Table of elastic constant C33, maximum zone-centre phonon frequency without LO shift and elastic constant C12 for crystals of space group R3m that contain selenium

We calculated elastic constant C33, maximum zone-centre phonon frequency without LO shift and elastic constant C12 for 14 crystals of space group R3m that contain selenium. The method was PET-OMat-S. The program was UPET 0.3.1. The results are listed below. The mean atomic mass is not a result of the calculations. It follows from the formula.

| crystal | mean atomic mass (u) | C33 (GPa) | max. phonon at Γ, no LO shift (cm⁻¹) | C12 (GPa) |
|---|---|---|---|---|
| CdCuSe2 | 83.5 | 81.2 | 187.09 | 42.5 |
| Mg3HgTe3Se | 91.9 | 59.5 | 269.04 | 28.9 |
| Mg5Se4S | 46.9 | 77.8 | 363.38 | 35.4 |
| Zn7Te5Se2 | 89.5 | 87.6 | 214.83 | 30.7 |
| Hg7Te5Se2 | 157.1 | 60.9 | 150.55 | 22.8 |
| Sc2Ni2SnSe | 67.5 | 173.5 | 249.17 | 67.7 |
| CuPtSeO | 88.4 | 346.2 | 527.69 | 87.0 |
| CaMnSeS | 51.5 | 100.4 | 236.66 | 46.0 |
| CaZnTeSe | 78.0 | 59.5 | 217.63 | 26.4 |
| MnCuTeSe | 81.3 | 96.5 | 204.11 | 46.9 |
| Zn3Cd2SeS4 | 62.8 | 114.9 | 321.28 | 41.9 |
| Mg5Zn3Se7S | 56.4 | 89.0 | 361.73 | 35.7 |
| Cd7Te5Se2 | 113.1 | 63.9 | 175.80 | 27.0 |
| MgBe3Se2S2 | 34.2 | 165.6 | 604.33 | 37.5 |

The elastic constant C12 ranges from 22.8 GPa for Hg7Te5Se2 to 87.0 GPa for CuPtSeO. Where the elastic constant C33 is higher, the elastic constant C12 is usually higher too. MgBe3Se2S2 and MnCuTeSe are one exception to this. The elastic constant C33 of MgBe3Se2S2 is higher (165.6 GPa against 96.5 GPa). Its elastic constant C12 is lower (37.5 GPa against 46.9 GPa). The mean elastic constant C12 is 58.8 GPa for the 3 crystals that contain copper. For the remaining crystals it is 36.4 GPa.